Crystals of space group P3m1 that contain tin: mean nearest-neighbour distance and density

We calculated mean nearest-neighbour distance and density for 8 crystals of space group P3m1 that contain tin. All values come from RPBE calculations carried out in SIESTA. It is worth remembering that RPBE usually overestimates volumes slightly, and the densities therefore come out slightly low.

| crystal | mean nearest-neighbour distance (Å) | density (g/cm³) |
|---|---|---|
| Si2Sn | 2.52 | 3.705 |
| Cd3SnSe2S2 | 2.68 | 4.584 |
| ZnCd3Sn2Se5S | 2.72 | 4.596 |
| MgSnN2 | 2.10 | 4.685 |
| SnGeSiC | 2.14 | 4.856 |
| Sn5C | 2.59 | 5.379 |
| SiSnPbC | 2.28 | 6.415 |
| CuAg2Sn | 2.84 | 8.434 |

Within this set, there is no evident tendency linking mean nearest-neighbour distance with density. In mean nearest-neighbour distance, the table spans from MgSnN2, at 2.10 Å, up to CuAg2Sn, at 2.84 Å.